**The shear modulus and transverse speed of sound of crystals that contain hafnium**

Here are 10 crystals that contain hafnium, each with its shear modulus and transverse speed of sound as calculated by MACE-MPA-0. The calculations were run in MACE 0.3.16.

| crystal | shear modulus (GPa) | transverse speed of sound (km/s) |
|---|---|---|
| Mg2ZrHfO6 (R3) | 71.49 | 3.5 |
| ZrHfCoP (P-1) | 66.50 | 2.7 |
| BaSrHfTiO6 (Pmmm) | 98.01 | 3.8 |
| HfWSi4 (Cmmm) | 119.87 | 3.6 |
| HfTi3Ni4Si4 (P-43m) | 74.26 | 3.4 |
| SrHf2PbO6 (Pmm2) | 69.60 | 2.8 |
| HfSi3Ge2N8 (Pm) | 57.10 | 3.4 |
| SrHfO3 (cubic perovskite) | 98.94 | 3.7 |
| HfFeNi (P-4m2) | 70.07 | 2.5 |
| Sc3Zr2HfFeTe2 (Pm) | 37.24 | 2.3 |

The highest transverse speed of sound belongs to BaSrHfTiO6 (3.8 km/s), while Sc3Zr2HfFeTe2 has the lowest (2.3 km/s). Crystals with a higher shear modulus tend to have a higher transverse speed of sound as well.

The tendency does not hold everywhere. Compared with HfSi3Ge2N8, HfFeNi has a higher shear modulus (70.07 GPa against 57.10 GPa) but a lower transverse speed of sound (2.5 km/s against 3.4 km/s). On average, the transverse speed of sound is 2.8 km/s for the 3 crystals that contain zirconium and 3.3 km/s for the remaining ones.